# Crystals of three elements: maximum atomic spin moment, density of states near the Fermi level and degree of spin polarisation near the Fermi level

This table covers 7 crystals of three elements. For each, it gives the maximum atomic spin moment, density of states near the Fermi level and degree of spin polarisation near the Fermi level, calculated with rSCAN in VASP. The structures come from an earlier relaxation with r2SCAN.

```
crystal          structure  max. spin moment of an atom (μB)  DOS within 0.2 eV of the Fermi level (states/eV per atom)  degree of spin polarisation (%)
NiBiO3                 R3m                             1.021                                                       0.13                               98
CdCoO2              P4/mmm                             2.680                                                       0.25                               92
SrRuO3    cubic perovskite                             1.527                                                       0.24                               63
Mn2Ni5Pt            P4/mmm                             3.710                                                       0.51                               26
Mn2Pd5Pt            P4/mmm                             4.145                                                       0.82                               22
Fe3SeO6                 R3                             3.881                                                       0.87                               12
Fe3TeO6                 R3                             3.924                                                       0.79                               13
```

In most cases, a higher density of states near the Fermi level goes with a larger maximum atomic spin moment. Fe3SeO6 and Mn2Pd5Pt go against this trend. The density of states near the Fermi level of Fe3SeO6 is higher (0.87 states/eV per atom against 0.82 states/eV per atom). Yet its maximum atomic spin moment is smaller: 3.881 μB against 4.145 μB. The maximum atomic spin moment is largest for Mn2Pd5Pt, at 4.145 μB, and smallest for NiBiO3, at 1.021 μB.